Crystals of space group P3m1 that contain nitrogen: effective hole mass and minimum direct gap

For 8 crystals of space group P3m1 that contain nitrogen I calculated the effective hole mass and minimum direct gap with LDA, using CP2K, and collected the results in the table below. Before these calculations, the structures had been relaxed with a different method, PBEsol. Keep in mind that the mean atomic mass comes from the formula, not from the calculations.

| crystal | hole mass (mₑ) | minimum direct gap (eV) | mean atomic mass (u) |
|---|---|---|---|
| YAlIn2N4 | 0.674 | 0.8 | 50.2 |
| Ga4InBN6 | 0.578 | 0.9 | 40.7 |
| YScGaN3 | 0.623 | 1.7 | 40.9 |
| ScAlGaN3 | 0.689 | 1.9 | 30.6 |
| YAl2Ga3N6 | 0.843 | 2.2 | 36.3 |
| YAl3Ga2N6 | 0.882 | 2.3 | 32.8 |
| ScGaN2 | 0.701 | 2.4 | 35.7 |
| ScAl2GaN4 | 0.766 | 2.9 | 28.1 |

On the whole, minimum direct gap and effective hole mass rise together here. Where the minimum direct gap is larger, the effective hole mass is usually larger as well. ScGaN2 and YAl2Ga3N6 go against the trend. The minimum direct gap is larger for ScGaN2 (2.4 eV versus 2.2 eV), but the effective hole mass of ScGaN2 (0.701 mₑ) is smaller than that of YAl2Ga3N6 (0.843 mₑ).